### Calculated ionisation energy and minimum direct gap of films with (100) faces that contain oxygen

The table below lists the ionisation energy and minimum direct gap of 9 films with (100) faces that contain oxygen. All values were calculated with HSE06 in the unnamed code.

| crystal | crystal structure | film | ionisation energy (eV) | minimum direct gap (eV) |
|---|---|---|---|---|
| SiO2(100) | rutile | 8.4 Å | 10.0 | 6.807 |
| Ga2O3(100) | Pbcn | 7.4 Å | 7.5 | 4.217 |
| Sr2TiO4(100) | I4/mmm | 5.8 Å | 4.6 | 3.551 |
| Pb3O4(100) | Pbam | 6.8 Å | 6.8 | 2.975 |
| Ca2SnO4(100) | Pbam | 5.7 Å | 6.2 | 2.800 |
| Zn2GaNO2(100) | Cmc2_1 | 14.4 Å | 6.3 | 2.770 |
| LaBiTeO2(100) | I4mm | 4.0 Å | 4.8 | 2.276 |
| Ca2PtO4(100) | Pbam | 8.6 Å | 5.1 | 1.556 |
| LaZnPO(100) | P4/nmm | 6.0 Å | 4.1 | 1.543 |

The ionisation energy ranges from 4.1 eV for LaZnPO(100) to 10.0 eV for SiO2(100). Where the minimum direct gap is larger, the ionisation energy is mostly higher too. The tendency does not hold for Sr2TiO4(100) and Zn2GaNO2(100). Of the two, Sr2TiO4(100) has the larger minimum direct gap, at 3.551 eV compared with 2.770 eV. Its ionisation energy, however, is lower: 4.6 eV compared with 6.3 eV.